# Gap between filled and empty levels and maximum atomic spin moment for a set of point defects in crystals that contain fluorine

Here are the gap between filled and empty levels and maximum atomic spin moment for 6 point defects in crystals that contain fluorine. All values were calculated with revPBE, using SIESTA 5.4.2. Before these calculations, the structures had been relaxed with PBE.

| crystal | crystal structure | defect | gap between filled and empty levels (eV) | max. spin moment of an atom (μB) |
|---|---|---|---|---|
| CaSnF6 | R-3 | Ga-doped, cell of 32 atoms | 0.0 | 0.16 |
| KBe2BO3F2 | R32 | Ge-doped, cell of 36 atoms | 1.1 | 0.49 |
| BaIF | P4/nmm | Te-doped, cell of 24 atoms | 0.2 | 0.74 |
| KAuF4 | I4/mcm | Se-doped, cell of 24 atoms | 0.3 | 0.77 |
| MnZnF4 | Cmmm | Mn vacancy, cell of 23 atoms | 0.5 | 4.62 |
| CaMnF4 | I4/mcm | Ba-doped, cell of 24 atoms | 2.6 | 4.67 |

The smallest maximum atomic spin moment belongs to Ga-doped CaSnF6, at 0.16 μB. The largest belongs to Ba-doped CaMnF4, at 4.67 μB. As a rule, a larger maximum atomic spin moment goes with a larger gap between filled and empty levels in this table, with some exceptions. Se-doped KAuF4 and Ge-doped KBe2BO3F2 go against this. The maximum atomic spin moment of Se-doped KAuF4 is larger (0.77 μB against 0.49 μB), but its gap between filled and empty levels is smaller than that of Ge-doped KBe2BO3F2 (0.3 eV against 1.1 eV). With maximum atomic spin moments of 4.62 μB and 4.67 μB, the Mn vacancy in MnZnF4 and Ba-doped CaMnF4 hardly differ in this respect. In gap between filled and empty levels, though, they are clearly apart: 0.5 eV for the Mn vacancy in MnZnF4 and 2.6 eV for Ba-doped CaMnF4.